Calculated data: densities of states near the Fermi level of 10 crystals of two elements. Method: PBEsol. Program: GPAW. Mean atomic mass comes from the formula alone, not from the calculations.

```
crystal,structure,mean atomic mass (u),DOS within 0.2 eV of the Fermi level (states/eV per atom)
CuRu,P4/mmm,82.3,1.4
Mg4Ni3,C2/m,39.0,0.6
In3Pb5,P3m1,172.6,0.6
CdSb,P4/mmm,117.1,0.5
HfPt,Cmcm,186.8,0.5
CuSi2,I4/mcm,39.9,0.4
In3Ag2,P-3m1,112.0,0.4
PtH,rock salt,98.0,0.3
CdN2,P6/mmm,46.8,0.2
Al3Pt2,P-3m1,94.2,0.2
```

There is no clear link between mean atomic mass and density of states near the Fermi level here.